# Table of maximum atomic spin moment and degree of spin polarisation near the Fermi level for crystals of two elements

The table lists 6 crystals of two elements together with their maximum atomic spin moment and degree of spin polarisation near the Fermi level, as calculated with r2SCAN in Quantum ESPRESSO 7.5. All geometries come from an earlier relaxation with PBE.

| crystal | structure | max. spin moment of an atom (μB) | degree of spin polarisation (%) |
|---|---|---|---|
| V2S5 | Cmmm | 1.1 | 64.12 |
| TiS | zinc blende | 1.1 | 59.31 |
| Ni3Pt | Cmmm | 0.9 | 72.94 |
| Ni3Pd | Cmmm | 0.9 | 79.67 |
| La2Co3 | Cmce | 1.6 | 28.41 |
| FeB | Pnma | 2.3 | 48.57 |

Where the degree of spin polarisation near the Fermi level is higher, the maximum atomic spin moment is usually smaller. The trend does not hold for FeB compared with La2Co3. With 48.57 % against 28.41 %, FeB has the higher degree of spin polarisation near the Fermi level, but its maximum atomic spin moment of 2.3 μB is larger than that of La2Co3, which is 1.6 μB.